Substitution energy and change in volume per atom of selected scandium-doped crystals

The following table summarizes calculated substitution energy and change in volume per atom for 17 scandium-doped crystals. The calculations employed PBEsol as implemented in the unnamed plane-wave code.

| crystal | crystal structure | defect | substitution energy (eV) | change in volume (%) |
|---|---|---|---|---|
| BaTiO3 | P4mm | Sc-doped, cell of 40 atoms | 1.345 | 1.49 |
| TiVC2 | P4/mmm | Sc-doped, cell of 32 atoms | 1.203 | 1.16 |
| TaCo3 | Cu3Au type | Sc-doped, cell of 32 atoms | 0.769 | 0.28 |
| WSi2 | I4/mmm | Sc-doped, cell of 27 atoms | 0.536 | 1.63 |
| TiTaC | Imma | Sc-doped, cell of 24 atoms | 0.438 | 1.57 |
| TiSi | Cmmm | Sc-doped, cell of 32 atoms | 0.273 | 1.08 |
| Ti | P6/mmm | Sc-doped, cell of 36 atoms | 0.216 | 0.87 |
| Hf5GaSn3 | P6_3/mcm | Sc-doped, cell of 36 atoms | -0.147 | 0.18 |
| ZnTe | wurtzite | Sc-doped, cell of 36 atoms | -0.153 | 2.08 |
| TiS2 | I4_1/amd | Sc-doped, cell of 24 atoms | -0.191 | 2.23 |
| LiTaO3 | R3c | Sc-doped, cell of 40 atoms | -0.251 | 2.42 |
| Ti3In3Ir2 | P-62m | Sc-doped, cell of 24 atoms | -0.341 | 1.22 |
| TiTaSi2Ge2 | C2 | Sc-doped, cell of 36 atoms | -0.351 | 0.80 |
| ZnS | P6_3mc | Sc-doped, cell of 32 atoms | -0.466 | 1.86 |
| GaAs | wurtzite | Sc-doped, cell of 48 atoms | -0.555 | 1.07 |
| HfTi2WO8 | Pm | Sc-doped, cell of 48 atoms | -1.252 | 3.08 |
| AlAgS2 | P3m1 | Sc-doped, cell of 36 atoms | -1.868 | 1.31 |

The change in volume per atom ranges from 0.18 % for Sc-doped Hf5GaSn3 to 3.08 % for Sc-doped HfTi2WO8. A comparison of the change in volume per atom with the substitution energy yields no discernible pattern across this set. For the 3 entries that contain oxygen, the mean change in volume per atom amounts to 2.33 %, as against 1.24 % for the rest.